Screening crystals that contain germanium by maximum atomic spin moments

The table below lists the maximum atomic spin moments of 19 crystals that contain germanium, calculated with LDA in CP2K. The crystal structures used here had been relaxed beforehand with PBEsol. The mean atomic mass depends only on the formula, so it is not a result of the calculations.

| crystal | max. spin moment of an atom (μB) | mean atomic mass (u) |
|---|---|---|
| VGe3 (Pm-3n) | 1.704 | 67 |
| MnFeGe2 (P2_1) | 2.138 | 64 |
| GaFe6Ge2 (P-62m) | 2.296 | 61 |
| CrAl2FeGe2 (P-4m2) | 0.000 | 51 |
| LaMnGe (P4/nmm) | 2.253 | 89 |
| Fe2Ge (P6_3/mmc) | 2.478 | 61 |
| Co8GeN (P-42m) | 1.437 | 56 |
| MgCuGeSnO6 (R3) | 0.614 | 38 |
| CaCoNiGe2 (I-4m2) | 0.617 | 61 |
| MgMnGe2N4 (Cm) | 4.507 | 35 |
| Al2Ni9Ge (P4/mmm) | 0.171 | 55 |
| MnGe (P2_13) | 2.218 | 64 |
| Co4GeSn (P-6m2) | 0.000 | 71 |
| Fe6Ge2B (P-62m) | 2.366 | 55 |
| CrGe (zinc blende) | 2.539 | 62 |
| CrGe (P6_3/mmc) | 2.282 | 62 |
| Na2MnGeS4 (I-42m) | 4.558 | 38 |
| CrFeSiGe (P2_1) | 0.861 | 52 |
| Fe6Ge2C (P-62m) | 2.308 | 55 |

Although the maximum atomic spin moment of LaMnGe (2.253 μB) is close to that of CrGe (P6_3/mmc) (2.282 μB), their mean atomic mass differs clearly, at 89 u and 62 u. Set against the maximum atomic spin moment, the mean atomic mass of these crystals shows no evident trend. Averaged over the 5 crystals that contain manganese, the maximum atomic spin moment is 3.135 μB. For the remaining crystals the mean is 1.405 μB.